**Minimum direct gaps of crystals that contain hafnium**

We used CP2K with rev-vdW-DF2 to calculate the minimum direct gaps of 14 crystals that contain hafnium. The table shows the values. Before these calculations, the structures were relaxed with PBE. The column for mean atomic mass is derived from the formula alone.

\begin{tabular}{lrrr}
\hline
crystal & structure & minimum direct gap (eV) & mean atomic mass (u) \\
\hline
HfAg2WS6 & R3 & 0.57 & 77.0 \\
ZrHfNi2Sn2 & R3m & 0.90 & 104.1 \\
HfTiSi2C4 & P3m1 & 1.03 & 41.3 \\
Hf3Ge3N8 & R3 & 1.23 & 61.8 \\
HfSiC2 & R3m & 1.25 & 57.6 \\
HfGe2N4 & Pm & 1.34 & 54.3 \\
HfSn3O8 & Pmmm & 1.35 & 55.2 \\
HfGe3O8 & C2/m & 1.64 & 43.7 \\
BaSrHfTiO6 & Pmmm & 2.38 & 54.7 \\
HfSi5N8 & Pm & 2.95 & 30.8 \\
ZrHfO4 & Cmmm & 3.63 & 55.6 \\
BaSrHf2O6 & P4/mmm & 3.68 & 67.8 \\
ZrHfO4 & Pc & 4.30 & 55.6 \\
HfO2 & Pca2\_1 & 4.63 & 70.2 \\
\hline
\end{tabular}

In this set, the minimum direct gap does not follow the mean atomic mass in any clear way. HfSn3O8 and ZrHfO4 (Cmmm) have nearly the same mean atomic mass, 55.2 u and 55.6 u. Their minimum direct gaps differ clearly, 1.35 eV against 3.63 eV.

The calculations say nothing about whether each of these crystals can be made. Some are known only on paper.